# Calculated formation energy, minimum optical phonon frequency and shear modulus of crystals that contain nickel

Calculated with PET-OMat-S in UPET 0.3.1, the formation energy, minimum optical phonon frequency and shear modulus of 16 crystals that contain nickel are summarized in the following table. Unlike the other columns, the mean atomic mass is obtained from the formula rather than from the calculations.

```
crystal      structure  mean atomic mass (u)  formation energy (eV/atom)  min. optical phonon at Γ (cm⁻¹)  shear modulus (GPa)
NiRuSi2           P4mm                 53.98                     -0.4776                              153                77.73
FeCo2Ni           Pmm2                 58.10                     -0.0121                              132                81.07
Zr2NiRuSi2        R-3m                 66.40                     -0.3493                              119                42.57
MnFe2Ni9        P4/mmm                 57.91                     -0.1013                              113                93.89
Y2NiSi3          P-6m2                 53.46                     -0.7138                              101                44.43
MnNiTeSe          P3m1                 80.05                     -0.2237                               96                18.40
NiSeS           P2_1/c                 56.57                     -0.2139                               85                37.11
InNi6Bi           Pmm2                 84.49                      0.0488                               83                39.71
Ti2Ni3PdSi2       Pmm2                 54.30                     -0.6012                               80                30.01
NiPd2PtSi4          Pm                 72.37                     -0.5300                               75                59.05
Al5NiCu2          Pmm2                 40.09                     -0.1837                               69                36.76
Co3Ni3Sn4S4         Cm                 68.28                     -0.3682                               63                43.35
Fe2CoNiB2         Pma2                 41.82                     -0.2570                               55               103.60
La2Ga4NiPd        Amm2                 90.23                     -0.6778                               53                32.30
NiPdS2            Pmm2                 57.31                     -0.3559                               52                19.65
ZrCo6NiGe5       P-6m2                 66.67                     -0.2368                              -77                81.32
```

No clear relation between shear modulus and mean atomic mass is apparent in this table.

As is customary, imaginary phonon frequencies are reported in the table as negative numbers, and any such value signals that the structure is not stable in this form. It should be kept in mind that calculations of this kind say nothing about whether all of these crystals can be made. Several exist only on paper.